**Crystals that contain zirconium: mean nearest-neighbour distance and density**

We calculated the mean nearest-neighbour distance and density of 8 crystals that contain zirconium with r2SCAN+D3(BJ)-ATM, using the unnamed code. The table shows the results. The mean atomic mass in the table is not a calculated result but follows directly from the formula.

```
crystal	structure	mean atomic mass (u)	mean nearest-neighbour distance (Å)	density (g/cm³)
ZrTiN2	R-3m	41.8	2.18	6.5
Ba2ZrTiO6	Fm-3m	51.0	2.18	6.2
BaZrO3	cubic perovskite	55.3	2.27	6.2
ZrTiN2	C2	41.8	2.15	6.4
ZrTiN2	Cm	41.8	2.16	6.4
ZrVS4	P-3m1	45.1	2.47	3.7
ZrSnTe4	P2/m	120.1	2.92	6.1
ZrTiN2	P4/mmm	41.8	2.21	6.4
```

The largest mean nearest-neighbour distance belongs to ZrSnTe4, at 2.92 Å, while ZrTiN2 (C2) has the smallest, at 2.15 Å. The density and the mean nearest-neighbour distance tend to move in opposite directions: a higher density usually goes with a smaller mean nearest-neighbour distance. An exception is ZrTiN2 (R-3m), whose density of 6.5 g/cm³ is higher than that of ZrTiN2 (C2) (6.4 g/cm³), while its mean nearest-neighbour distance, 2.18 Å, is larger than that of ZrTiN2 (C2), 2.15 Å.